# Minimum direct gap and electron affinity for a set of films that contain hafnium

The table below lists the minimum direct gap and electron affinity of 7 films that contain hafnium, all calculated with WC in GPAW 26.7.0. Before these calculations, all structures were relaxed with a different method, PBEsol.

| crystal | crystal structure | film | minimum direct gap (eV) | electron affinity (eV) |
|---|---|---|---|---|
| HfO2(100) | – | 7 Å, O at the surface | 3.80 | 2.08 |
| HfGeO4(100) | I-4m2 | 7.7 Å | 3.05 | 3.94 |
| Hf5Se2O8(100) | – | 12 Å, Se at the surface | 0.32 | 5.08 |
| Hf5S2O8(100) | – | 12 Å, S at the surface | 1.45 | 5.18 |
| HfTiO4(100) | Pmma | 5.8 Å | 2.50 | 4.42 |
| HfTiSe4(010) | Pc | 6.5 Å | 1.02 | 4.97 |
| Zr3Hf2O10(110) | – | 7 Å, Hf at the surface | 3.32 | 2.77 |

As a rule, though not without exceptions, the crystals whose electron affinity is larger are those whose minimum direct gap is smaller. You can see an exception in Hf5S2O8(100) and Hf5Se2O8(100): Hf5S2O8(100) has the larger electron affinity of the two, 5.18 eV compared with 5.08 eV, and still its minimum direct gap (1.45 eV) is larger than that of Hf5Se2O8(100) (0.32 eV).